For 14 crystals that contain silver, the density of states near the Fermi level and Fermi velocity were calculated with FLEUR MaX-R8.1 at the PBEsol level and are given in the table. The mean atomic mass comes straight from the formula. It is not an output of the calculations.

```
crystal	DOS within 0.2 eV of the Fermi level (states/eV per atom)	mean Fermi velocity (×10⁵ m/s)	mean atomic mass (u)
Li2AlAg (F-43m)	0.3	9.964	37.2
TiAl2Ag (P-6m2)	0.5	3.780	52.4
MgZnAgSi (F-43m)	0.5	9.303	56.4
AgS (C2/c)	0.4	6.020	70.0
MgZnAgSb (F-43m)	0.3	9.161	79.8
CoAg (WC type)	1.1	2.995	83.4
CuAg (Pmmn)	0.3	9.662	85.7
ZnGaAgPt (F-43m)	0.3	10.167	109.5
AgInTe2 (R3m)	0.5	6.161	119.5
Ag2HgGe (F-43m)	0.4	8.547	122.2
TiAgIr2 (P4/mmm)	0.8	3.121	135.0
Ag2Au (I4/mmm)	0.3	12.232	137.6
AgPt (Pmmn)	0.4	7.187	151.5
AgAu (Pmmn)	0.3	11.313	152.4
```

Start with the extremes. Ag2Au has the highest Fermi velocity in the table, at 12.232 ×10⁵ m/s. CoAg has the lowest, at 2.995 ×10⁵ m/s. The Fermi velocity and the density of states near the Fermi level tend to move in opposite directions in this table. A crystal with a higher Fermi velocity will most often have a lower density of states near the Fermi level. A few may break the pattern. Here is a case that breaks the rule. MgZnAgSi has a Fermi velocity of 9.303 ×10⁵ m/s, AgS one of 6.020 ×10⁵ m/s. So the Fermi velocity is higher for MgZnAgSi. Its density of states near the Fermi level is 0.5 states/eV per atom, though, and that is higher than 0.4 states/eV per atom for AgS. Keep in mind that not every crystal here has been made. Some exist only on paper, and the calculations cannot tell which.